Computed elastic constant C44, minimum direct gap and mean nearest-neighbour distance for crystals that contain oxygen

All entries in the table come from PBEsol calculations in the unnamed plane-wave code and give the elastic constant C44, minimum direct gap and mean nearest-neighbour distance of 9 crystals that contain oxygen.

| crystal | structure | C44 (GPa) | minimum direct gap (eV) | mean nearest-neighbour distance (Å) |
|---|---|---|---|---|
| CuScO2 | R-3m | 20 | 2.191 | 1.886 |
| MgGaInO4 | R3m | 67 | 2.210 | 1.987 |
| LaCuO2 | P6_3/mmc | 10 | 2.401 | 1.947 |
| Li2TaNbO6 | R3 | 74 | 3.584 | 1.928 |
| AlGaCu2O4 | P-3m1 | 35 | 2.120 | 1.871 |
| La2ZnSiO6 | R-3 | 64 | 4.354 | 1.951 |
| Sr2TiGeO6 | Fm-3m | 130 | 2.825 | 2.066 |
| BaGaBO3F2 | P-62c | 38 | 5.438 | 1.767 |
| SnO2 | rutile | 89 | 0.919 | 2.066 |

In most cases, the higher the elastic constant C44, the larger the mean nearest-neighbour distance. The trend does not hold for BaGaBO3F2 and LaCuO2, among others: BaGaBO3F2 has the higher elastic constant C44 of the two (38 GPa against 10 GPa) but a smaller mean nearest-neighbour distance (1.767 Å against 1.947 Å).